## Calculated volume per atom and minimum optical phonon frequency for crystals of space group Imm2

Computed values of the volume per atom and minimum optical phonon frequency are given for 9 crystals of space group Imm2. We used r2SCAN within the unnamed code.

```
crystal,volume per atom (Å³),min. optical phonon at Γ (cm⁻¹)
Sc3GaInN5,11.3,-76
Al2Ga2InN5,11.7,103
Cu2SnS3,20.0,65
Cd2HgS3,25.6,31
Al3Sb2P,26.1,72
Cu2GeTe3,26.8,49
Sr2Ca2Bi2O,29.4,51
Ga2Te3,32.3,33
Cd2HgTe3,35.3,25
```

In this set, the minimum optical phonon frequency does not follow the volume per atom in any clear way. For the 3 crystals that contain tellurium, the volume per atom averages 31.5 Å³. For the others, it averages 20.7 Å³. Negative entries in the phonon table denote imaginary frequencies. An imaginary frequency indicates that the structure is not stable in this form.